## The birefringence and bulk modulus of crystals of three elements

For a first look at crystals of three elements, the table shows the birefringence and bulk modulus of 8 of them, as calculated with LDA in the unnamed code.

```json
[
  {"crystal": "CaSiF6", "structure": "Fm-3m", "birefringence, extraordinary less ordinary index": 0.0000, "bulk modulus (GPa)": 78},
  {"crystal": "Al2AsP", "structure": "R3m", "birefringence, extraordinary less ordinary index": 0.0000, "bulk modulus (GPa)": 82},
  {"crystal": "Al2AsP", "structure": "P3m1", "birefringence, extraordinary less ordinary index": -0.0008, "bulk modulus (GPa)": 82},
  {"crystal": "TeSO6", "structure": "R-3", "birefringence, extraordinary less ordinary index": 0.2688, "bulk modulus (GPa)": 151},
  {"crystal": "SiSn3C4", "structure": "P-43m", "birefringence, extraordinary less ordinary index": 0.0000, "bulk modulus (GPa)": 163},
  {"crystal": "Si3SnC4", "structure": "P-43m", "birefringence, extraordinary less ordinary index": 0.0000, "bulk modulus (GPa)": 205},
  {"crystal": "ScAlO3", "structure": "P6_3/mmc", "birefringence, extraordinary less ordinary index": -0.0845, "bulk modulus (GPa)": 220},
  {"crystal": "TiSi5N8", "structure": "I-4", "birefringence, extraordinary less ordinary index": 0.0509, "bulk modulus (GPa)": 249}
]
```

For this set of crystals, there is no clear link between the birefringence and the bulk modulus. Averaged over the 3 crystals that contain aluminium, the birefringence is -0.0284. Over all the others, it is 0.0639. The birefringence runs from -0.0845 for ScAlO3 up to 0.2688 for TeSO6.